### Mean nearest-neighbour distance and density of states near the Fermi level across crystals that contain aluminium

This section reports the mean nearest-neighbour distance and density of states near the Fermi level of 12 crystals that contain aluminium. The values were computed at the WC level using SIESTA 5.4.2.

```
crystal	structure	mean nearest-neighbour distance (Å)	DOS within 0.2 eV of the Fermi level (states/eV per atom)
AlB2	P6/mmm	1.9606	0.13
Al5W	R32	2.7222	0.26
AlAuSeS	Pmn2_1	2.4839	0.20
AlPd	CsCl type	2.6482	0.31
AlNi3	Fm-3m	2.4305	0.74
AlAuTeSe	P4/nmm	2.6264	0.26
Nb2AlC	R-3m	2.3536	0.54
Al3GaFeNi3	P4mm	2.4764	0.58
Al2Au	antifluorite	2.6180	0.30
AlGaNi2	Heusler	2.4920	0.42
Al2NiCu5	R-3m	2.4731	0.32
Al3Ga	Cmmm	2.8338	0.39
```

The mean nearest-neighbour distance ranges from 1.9606 Å for AlB2 to 2.8338 Å for Al3Ga. There is no discernible relation between the density of states near the Fermi level and the mean nearest-neighbour distance in these data.